For 13 crystals that contain bromine, we calculate the mean nearest-neighbour distance and effective hole mass with r2SCAN, running the calculations in VASP, and collect the results in the table below. One column, the mean atomic mass, stands apart: the formula determines it, not the calculations.

```
crystal,structure,mean atomic mass (u),mean nearest-neighbour distance (Å),hole mass (mₑ)
CsRbPb2Br6,P4/mmm,111,3.208,0.2
Cs2CdPbBr6,P4/mmm,106,3.037,0.2
RbPbBr3,cubic perovskite,106,3.203,0.2
CsBaBr3,Pnma,102,3.299,1.8
Cu2HgBr4,I-42m,92,2.479,0.5
LiAuBr2,R-3m,91,2.805,0.8
YAg3Br6,Fm-3m,89,2.966,0.6
InBr3,R-3c,89,2.710,0.7
Ag3SBr,R32,87,2.567,1.3
Cs3Mg3Br7Cl2,C2/m,73,2.830,1.3
CuBr,rock salt,72,2.676,0.7
KS3Br,R3m,43,2.504,3.0
KBe2BBr2O3,R32,31,1.836,1.6
```

Where the effective hole mass is larger, the mean atomic mass tends to be lower. With an effective hole mass of 1.8 mₑ, CsBaBr3 outranks CuBr at 0.7 mₑ. Its mean atomic mass, however, comes out higher: 102 u for CsBaBr3 against 72 u for CuBr. On average, the effective hole mass comes to 0.2 mₑ for the 3 crystals that contain lead and to 1.2 mₑ for the rest.